For 14 crystals that contain cobalt, the volume per atom and density were calculated with r2SCAN in the unnamed code, and the results are collected in the table. The mean atomic mass requires no calculation beyond the formula, so it is not a computed result.

| crystal | structure | volume per atom (Å³) | mean atomic mass (u) | density (g/cm³) |
|---|---|---|---|---|
| CoAuSn | I4/mmm | 17.0 | 124.87 | 12.18 |
| Hf2Co4SiGe3 | Amm2 | 13.9 | 83.87 | 10.03 |
| AlCoAg2 | P4/mmm | 14.5 | 75.41 | 8.64 |
| HfCoNiSi2 | I-4m2 | 13.3 | 70.46 | 8.78 |
| Co3PtSi3Ge | Pm | 12.7 | 66.10 | 8.65 |
| TiCo4Mo | F-43m | 11.8 | 63.26 | 8.92 |
| FeCo5 | P-62m | 10.8 | 58.42 | 8.95 |
| Al3CoRhRu | Amm2 | 12.6 | 57.31 | 7.54 |
| Fe5Co | P-62m | 9.9 | 56.36 | 9.49 |
| Al4Co3Ru | Im-3m | 11.8 | 48.22 | 6.77 |
| TiAlCo2 | P4/mmm | 12.3 | 48.18 | 6.52 |
| Ti2NbAl5Co4 | Pm | 13.5 | 46.61 | 5.72 |
| CdCo2O4 | Pmmn | 10.6 | 42.04 | 6.61 |
| CaCo2O4 | Pmmn | 10.7 | 31.71 | 4.94 |

As a rule, the crystals with the higher mean atomic mass are also those whose volume per atom is larger. One counterexample is TiCo4Mo, whose mean atomic mass of 63.26 u is higher than that of Ti2NbAl5Co4 (46.61 u), although its volume per atom, 11.8 Å³, is smaller than the 13.5 Å³ of Ti2NbAl5Co4. The volume per atom ranges from 9.9 Å³ for Fe5Co to 17.0 Å³ for CoAuSn.